# Shear modulus and maximum zone-centre phonon frequency without LO shift of crystals that contain magnesium

Using SevenNet, the shear modulus and maximum zone-centre phonon frequency without LO shift of the 13 crystals that contain magnesium collected in this table were computed with SevenNet-0.

| crystal | structure | shear modulus (GPa) | max. phonon at Γ, no LO shift (cm⁻¹) |
|---|---|---|---|
| Mg6CdSn | P4/mmm | 6.8 | 204 |
| MgAg4Sn | F-43m | 17.2 | 243 |
| MgSe | wurtzite | 19.7 | 281 |
| Mg4Te2SeS | C2/m | 25.2 | 253 |
| MgZn6CdS8 | P-42m | 26.9 | 335 |
| MgZnCd2O4 | Pm | 28.3 | 516 |
| MgMoO4 | Cmcm | 33.1 | 909 |
| Mg2SeSO8 | Amm2 | 38.5 | 1129 |
| MgZn5O6 | Cm | 40.6 | 549 |
| Mg5Cu2O7 | I4/mmm | 61.9 | 511 |
| Mg2Sc3GaO8 | R-3m | 65.1 | 617 |
| MgZnSi4O10 | Amm2 | 76.5 | 884 |
| Mg5CuO6 | C2/m | 87.6 | 595 |

Across the table, the maximum zone-centre phonon frequency without LO shift ranges from 204 cm⁻¹ for Mg6CdSn to 1129 cm⁻¹ for Mg2SeSO8. There is a general tendency for the shear modulus to be higher where the maximum zone-centre phonon frequency without LO shift is higher. This does not hold for Mg2SeSO8 compared with Mg5CuO6. With a higher maximum zone-centre phonon frequency without LO shift, 1129 cm⁻¹ versus 595 cm⁻¹, Mg2SeSO8 nonetheless has a lower shear modulus, 38.5 GPa versus 87.6 GPa. On average, crystals that contain oxygen (8 of them) show a maximum zone-centre phonon frequency without LO shift of 714 cm⁻¹, and the others one of 263 cm⁻¹. Close agreement in maximum zone-centre phonon frequency without LO shift between MgZnCd2O4 (516 cm⁻¹) and Mg5Cu2O7 (511 cm⁻¹) is not matched by their shear modulus, which is 28.3 GPa and 61.9 GPa.